Using VASP with r2SCAN, I calculated the band gap and electron affinity of 15 films that contain hydrogen, and these are the values. Before these calculations, the structures were relaxed with PBE.

| crystal | crystal structure | film | band gap (eV) | electron affinity (eV) |
|---|---|---|---|---|
| LiMgH3(11-20) | R3c | 7.4 Å | 3.5 | 2.173 |
| Sr2H3I(11-20) | P-3m1 | 10.6 Å | 2.8 | 0.956 |
| Sn3H(110) | – | 14 Å, H-capped, H at the surface | 0.2 | 4.436 |
| K2HCl(11-20) | R-3m | 4.3 Å | 3.8 | 0.485 |
| Ge4H(0001) | – | 13 Å, H-capped, H at the surface | 0.2 | 4.196 |
| Si3H(111) | – | 10 Å, H-capped, H at the surface | 1.4 | 3.621 |
| Ge3H(0001) | – | 10 Å, H-capped, H at the surface | 0.4 | 4.157 |
| CaHF(110) | half-Heusler | 11.6 Å | 4.6 | 0.557 |
| MgH2(001) | rutile | 12.0 Å | 4.0 | 1.732 |
| Li2HIO(001) | Pnma | 9.9 Å | 4.4 | 1.653 |
| AlH3(010) | Pnnm | 3.7 Å | 3.9 | 2.694 |
| RbBH4(001) | F-43m | 10.4 Å | 6.4 | 0.493 |
| Sr3H4Cl2(111) | – | 10 Å, Cl at the surface | 2.4 | 4.299 |
| SrH2(111) | – | 10 Å, H at the surface | 2.0 | 2.377 |
| KBH4(110) | F-43m | 7.1 Å | 5.8 | 0.811 |

Broadly, the electron affinity falls as the band gap rises across the table, though not in every case. Compared with K2HCl(11-20), Li2HIO(001) has a larger band gap (4.4 eV against 3.8 eV) and still an electron affinity that is larger (1.653 eV against 0.485 eV). AlH3(010) likewise does not follow the tendency when compared with Sr2H3I(11-20). Its band gap is larger (3.9 eV versus 2.8 eV), but its electron affinity is larger (2.694 eV versus 0.956 eV).